# Oxygen vacancies and their outward shift of the neighbours, maximum shift of a host atom and gap between filled and empty levels

Below you'll find 10 oxygen vacancies with their outward shift of the neighbours, maximum shift of a host atom and gap between filled and empty levels. These are calculated values. The method was rev-vdW-DF2, run in VASP 6.6.1.

\begin{tabular}{lrrrrr}
\hline
crystal & crystal structure & defect & mean outward shift of neighbours (Å) & max. shift of a host atom (Å) & gap between filled and empty levels (eV) \\
\hline
NiH2O2 & P-3m1 & O vacancy, cell of 44 atoms & -1.05 & 1.054 & 0.5 \\
NiPO3 & C2/m & O vacancy (site 2 of 2), cell of 29 atoms & 0.14 & 1.334 & 0.4 \\
WMoO4 & P-6m2 & O vacancy (next to 3 Mo), +2\% biaxial strain in the (0001) plane, cell of 23 atoms & 0.00 & 0.055 & 0.0 \\
MgPb3O4 & P4mm & O vacancy (2-fold site), cell of 31 atoms & 0.07 & 0.083 & 0.7 \\
GeO & P4/nmm & O vacancy, cell of 31 atoms & -0.07 & 0.077 & 0.3 \\
WO2 & P6\_3/mmc & O vacancy, cell of 23 atoms & -0.01 & 0.016 & 0.5 \\
MnH2O2 & C2/m & O vacancy, cell of 29 atoms & -1.09 & 1.085 & 1.2 \\
GeSnO2 & P4/nmm & O vacancy (next to 4 Ge), cell of 31 atoms & 0.00 & 0.059 & 0.2 \\
AlHO2 & Cmc2\_1 & O vacancy (4-fold site), cell of 31 atoms & -0.03 & 0.051 & 3.4 \\
PbO & P4/nmm & O vacancy, cell of 31 atoms & -0.06 & 0.058 & 0.1 \\
\hline
\end{tabular}

The O vacancy in NiPO3 has the largest maximum shift of a host atom in the table, at 1.334 Å. The O vacancy in WO2 has the smallest, at 0.016 Å. There is no clear link between gap between filled and empty levels and maximum shift of a host atom among these crystals. For the 3 crystals that contain hydrogen, I get a mean maximum shift of a host atom of 0.730 Å. The remaining ones give 0.240 Å.